### A computational survey of minimum direct gap, electron affinity and ionisation energy in films with (010) faces

The following table summarizes calculated minimum direct gap, electron affinity and ionisation energy for 17 films with (010) faces. The calculations employed HSE06@PBE as implemented in GPAW. The geometries used here were obtained from an earlier relaxation with PBE.

<table>
<tr><th>crystal</th><th>crystal structure</th><th>film</th><th>minimum direct gap (eV)</th><th>electron affinity (eV)</th><th>ionisation energy (eV)</th></tr>
<tr><td>Ba6SiGeI4(010)</td><td>Fdd2</td><td>3.6 Å</td><td>1.0</td><td>1.84</td><td>2.81</td></tr>
<tr><td>Si2Ge3Sn(010)</td><td>Imm2</td><td>18.4 Å, H-capped</td><td>1.1</td><td>3.51</td><td>4.47</td></tr>
<tr><td>ZrO2(010)</td><td>P2_1/c</td><td>10.5 Å</td><td>3.5</td><td>1.34</td><td>4.85</td></tr>
<tr><td>ZnAs(010)</td><td>Pbca</td><td>3.7 Å</td><td>1.9</td><td>3.41</td><td>5.11</td></tr>
<tr><td>AlGa2As2P(010)</td><td>Imm2</td><td>12.0 Å</td><td>2.1</td><td>3.88</td><td>5.52</td></tr>
<tr><td>K6Au6Ge3Te4Se8(010)</td><td>–</td><td>10 Å, Te at the surface</td><td>2.1</td><td>3.56</td><td>5.57</td></tr>
<tr><td>Al2GaAs2P(010)</td><td>Imm2</td><td>12.0 Å</td><td>2.3</td><td>3.87</td><td>5.67</td></tr>
<tr><td>Al6As5P(010)</td><td>Cm</td><td>6.0 Å</td><td>1.1</td><td>4.82</td><td>5.85</td></tr>
<tr><td>Ga3InN4(010)</td><td>Cm</td><td>5.0 Å</td><td>1.8</td><td>4.42</td><td>6.25</td></tr>
<tr><td>Zn3TeSeS(010)</td><td>Cm</td><td>8.2 Å</td><td>2.9</td><td>3.40</td><td>6.29</td></tr>
<tr><td>Zn4TeSeS2(010)</td><td>Cm</td><td>8.1 Å</td><td>3.0</td><td>3.43</td><td>6.38</td></tr>
<tr><td>Cd4Se3S(010)</td><td>Cm</td><td>8.7 Å</td><td>2.3</td><td>4.15</td><td>6.48</td></tr>
<tr><td>NaAlO2(010)</td><td>Pna2_1</td><td>10.6 Å</td><td>4.7</td><td>2.37</td><td>7.00</td></tr>
<tr><td>ZnSiN2(010)</td><td>Pna2_1</td><td>6.3 Å</td><td>4.0</td><td>3.39</td><td>7.06</td></tr>
<tr><td>ZrHfO4(010)</td><td>Pc</td><td>15.2 Å</td><td>5.2</td><td>3.02</td><td>8.20</td></tr>
<tr><td>LiNO2(010)</td><td>Imm2</td><td>12.9 Å</td><td>3.8</td><td>4.50</td><td>8.31</td></tr>
<tr><td>HfSiO4(010)</td><td>Cmmm</td><td>13.1 Å</td><td>3.5</td><td>5.01</td><td>8.50</td></tr>
</table>

Among the crystals considered, ZrHfO4(010) has the largest minimum direct gap (5.2 eV), while Ba6SiGeI4(010) has the smallest (1.0 eV). Crystals with a higher ionisation energy tend to have a larger minimum direct gap. One departure from the trend concerns Ga3InN4(010) and ZrO2(010): the ionisation energy of Ga3InN4(010) is higher (6.25 eV versus 4.85 eV), yet its minimum direct gap (1.8 eV) is smaller than that of ZrO2(010) (3.5 eV). The 5 crystals that contain oxygen have a mean minimum direct gap of 4.1 eV, compared with 2.1 eV for the remaining entries.